## Crystals that contain boron, densities of states near the Fermi level

For 13 crystals that contain boron I ran r2SCAN calculations in the unnamed plane-wave code to get the densities of states near the Fermi level. The values are in the table. Before these runs, the structures were relaxed with PBE. Unlike the other columns, the mean atomic mass is not computed but read off the formula.

```json
[
  {"crystal": "Fe3CoB2", "structure": "Fmm2", "mean atomic mass (u)": 41.3, "DOS within 0.2 eV of the Fermi level (states/eV per atom)": 0.532},
  {"crystal": "FeCoB2", "structure": "P2_1/m", "mean atomic mass (u)": 34.1, "DOS within 0.2 eV of the Fermi level (states/eV per atom)": 0.471},
  {"crystal": "FePdB2", "structure": "I-4m2", "mean atomic mass (u)": 46.0, "DOS within 0.2 eV of the Fermi level (states/eV per atom)": 0.412},
  {"crystal": "FeNiB2", "structure": "I-4m2", "mean atomic mass (u)": 34.0, "DOS within 0.2 eV of the Fermi level (states/eV per atom)": 0.462},
  {"crystal": "AlGaInBSb4", "structure": "Cm", "mean atomic mass (u)": 88.7, "DOS within 0.2 eV of the Fermi level (states/eV per atom)": 0.059},
  {"crystal": "Mn2WB4", "structure": "Immm", "mean atomic mass (u)": 48.1, "DOS within 0.2 eV of the Fermi level (states/eV per atom)": 0.291},
  {"crystal": "Mn6Zn2BN", "structure": "P4/mmm", "mean atomic mass (u)": 48.5, "DOS within 0.2 eV of the Fermi level (states/eV per atom)": 0.396},
  {"crystal": "Al2RuB6", "structure": "R-3m", "mean atomic mass (u)": 24.4, "DOS within 0.2 eV of the Fermi level (states/eV per atom)": 0.436},
  {"crystal": "LiHgB2C2", "structure": "P-3m1", "mean atomic mass (u)": 42.2, "DOS within 0.2 eV of the Fermi level (states/eV per atom)": 0.224},
  {"crystal": "Mg6Zn2BN", "structure": "P4/mmm", "mean atomic mass (u)": 30.1, "DOS within 0.2 eV of the Fermi level (states/eV per atom)": 0.396},
  {"crystal": "ReB2", "structure": "P6_3/mmc", "mean atomic mass (u)": 69.3, "DOS within 0.2 eV of the Fermi level (states/eV per atom)": 0.201},
  {"crystal": "GaInBAs3", "structure": "P3m1", "mean atomic mass (u)": 70.0, "DOS within 0.2 eV of the Fermi level (states/eV per atom)": 0.036},
  {"crystal": "TiFeB2", "structure": "Pmn2_1", "mean atomic mass (u)": 31.3, "DOS within 0.2 eV of the Fermi level (states/eV per atom)": 0.343}
]
```

Crystals with a higher mean atomic mass mostly have a lower density of states near the Fermi level, though not in every case. One exception is Fe3CoB2: its mean atomic mass is higher than that of Mg6Zn2BN (41.3 u against 30.1 u), yet its density of states near the Fermi level is higher (0.532 states/eV per atom against 0.396 states/eV per atom). The density of states near the Fermi level of Fe3CoB2, 0.532 states/eV per atom, is the highest density of states near the Fermi level here, while that of GaInBAs3, 0.036 states/eV per atom, is the lowest density of states near the Fermi level.